Computed mean nearest-neighbour distance, formation energy and maximum atomic spin moment of selected crystals that contain silicon

For this report I calculated the mean nearest-neighbour distance, formation energy and maximum atomic spin moment of 13 crystals that contain silicon, using PBEsol in the unnamed code, and the results are gathered in the table below.

```
crystal	mean nearest-neighbour distance (Å)	formation energy (eV/atom)	max. spin moment of an atom (μB)
Mn4FeRh7Si4 (P-43m)	2.512	-0.550	3.47
Mn3Fe6SiGe2 (Immm)	2.394	-0.250	2.51
LaPrZn6Si4 (P6/mmm)	2.648	-0.196	2.08
Fe7RhRe4Si4 (P-43m)	2.450	-0.082	1.44
Mn3Co2NiSi6 (Cmmm)	2.356	-0.419	1.23
Fe2SiGe (P-6m2)	2.374	-0.316	1.19
Mn2SiGe (P2_1)	2.305	-0.356	1.09
Co6SiGe2 (P-6)	2.351	-0.225	1.00
CdCu3SiSnO8 (R3m)	1.863	-1.202	0.60
Co5Si3Ge2 (C2/m)	2.347	-0.348	0.56
V2CoNi2Si4 (P3m1)	2.324	-0.261	0.54
VCo2SiGe (Cmcm)	2.306	-0.211	0.36
Co3RuSi4 (R3)	2.305	-0.683	0.26
```

The maximum atomic spin moment ranges from 0.26 μB for Co3RuSi4 up to 3.47 μB for Mn4FeRh7Si4. On the whole, crystals with a larger maximum atomic spin moment also have a larger mean nearest-neighbour distance, although the pattern is not perfect. One exception concerns Mn2SiGe and Co5Si3Ge2. The maximum atomic spin moment is larger for Mn2SiGe (1.09 μB) than for Co5Si3Ge2 (0.56 μB), while the mean nearest-neighbour distance of Mn2SiGe, at 2.305 Å, is smaller than that of Co5Si3Ge2, at 2.347 Å. The 4 crystals that contain iron have a mean maximum atomic spin moment of 2.15 μB, whereas the others have a mean of 0.86 μB.